### Films with (001) faces, density of states near the Fermi level and maximum atomic spin moment

The table below holds the density of states near the Fermi level and maximum atomic spin moment for 10 films with (001) faces. All values are computed with PBE in FLEUR. The geometries were relaxed with PBEsol in a separate step before I ran these calculations.

```
crystal          crystal structure                     film  DOS within 0.2 eV of the Fermi level (states/eV per atom)  max. spin moment of an atom (μB)
Co3Ru2(001)                      –   9 Å, Ru at the surface                                                       1.39                               1.7
NiPt3(001)                    C2/c                    8.9 Å                                                       1.66                               0.9
FeCo3(001)                       –   8 Å, Fe at the surface                                                       1.07                               2.7
Fe(001)                        bcc                   12.9 Å                                                       1.16                               2.9
Ni2Cu2Rh(001)                    –  12 Å, Rh at the surface                                                       1.19                               0.5
MnCo3(001)                       –   8 Å, Mn at the surface                                                       1.23                               2.8
CoIr(001)                        –   9 Å, Ir at the surface                                                       1.66                               1.6
Ni(001)                        fcc                   15.6 Å                                                       1.60                               0.8
TiAl2Ru2(001)                    –  14 Å, Ti at the surface                                                       0.61                               0.2
MgMn2AlGe2(001)                  –  12 Å, Mg at the surface                                                       0.40                               1.9
```

Knowing the maximum atomic spin moment of a crystal in this table tells little about its density of states near the Fermi level. The 3 crystals that contain nickel have a mean density of states near the Fermi level of 1.48 states/eV per atom, the others one of 1.07 states/eV per atom.